**A look at the minimum direct gaps of crystals that contain silicon**

I ran GFN1-xTB calculations in tblite 0.8.0 for 17 crystals that contain silicon, and the table collects the resulting minimum direct gaps. I used crystal structures that had already been relaxed with PBE. The mean atomic mass in the table follows from the formula alone, not from any calculation.

```
crystal   structure  mean atomic mass (u)  minimum direct gap (eV)
Si3N4          P31c                 20.04                    5.183
Si5GeN8         I-4                 23.22                    4.875
Si7GeC8        P3m1                 22.83                    2.872
Si7SnC8        P3m1                 25.71                    2.482
Si6SnC7       I-4m2                 26.52                    2.007
HfSi6C7         R3m                 30.79                    1.574
ZrSi6C7         R3m                 24.56                    1.189
Si9Ge           R3m                 32.54                    1.090
Si13Ge          R3m                 31.27                    1.071
Si6Ge           R3m                 34.45                    1.028
Si7Ge3          R3m                 41.45                    1.019
Si3Ge2          R3m                 45.90                    0.997
TiSi4C5         R3m                 22.03                    0.903
Si7Ge9         P3m1                 53.14                    0.665
Y3Si6N11       P4bm                 29.47                    0.544
Si10GeSn         Cm                 39.35                    0.412
Si13Ge3          Pm                 36.44                    0.382
```

I see a general tendency for the minimum direct gap to be smaller when the mean atomic mass is higher. It is a tendency, not a law. HfSi6C7 and TiSi4C5 break the pattern. With 30.79 u, HfSi6C7 has the higher mean atomic mass (against 22.03 u for TiSi4C5), while its minimum direct gap of 1.574 eV is larger than the 0.903 eV of TiSi4C5. The minimum direct gaps range from 0.382 eV for Si13Ge3 up to 5.183 eV for Si3N4.